### Minimum direct gaps of crystals that contain chlorine

The minimum direct gaps shown here were calculated for 7 crystals that contain chlorine with GPAW at the HSE06@PBE level. The crystal structures had been relaxed with PBE+D3(BJ) before these calculations. The mean atomic mass needs no calculation, since it follows from each formula.

| crystal | minimum direct gap (eV) | mean atomic mass (u) |
|---|---|---|
| Cs2CaH2Cl2 (P4/mmm) | 5.08 | 54.12 |
| BaCl2 (P-62m) | 5.85 | 69.41 |
| CdHgCl4 (C2/m) | 3.85 | 75.80 |
| CdHgCl4 (P-4m2) | 3.20 | 75.80 |
| BiCl3 (P-31m) | 3.90 | 78.83 |
| GaSbI3Cl3 (P3) | 2.63 | 84.82 |
| AuCl (P4_2/ncm) | 2.84 | 116.21 |

BaCl2 has the largest minimum direct gap in the table (5.85 eV), and GaSbI3Cl3 has the smallest minimum direct gap (2.63 eV). For most crystals, the higher the mean atomic mass, the smaller the minimum direct gap. BiCl3 and CdHgCl4 (P-4m2) go against this. BiCl3 has the higher mean atomic mass (78.83 u against 75.80 u), yet its minimum direct gap, 3.90 eV, is larger than that of CdHgCl4 (P-4m2), 3.20 eV.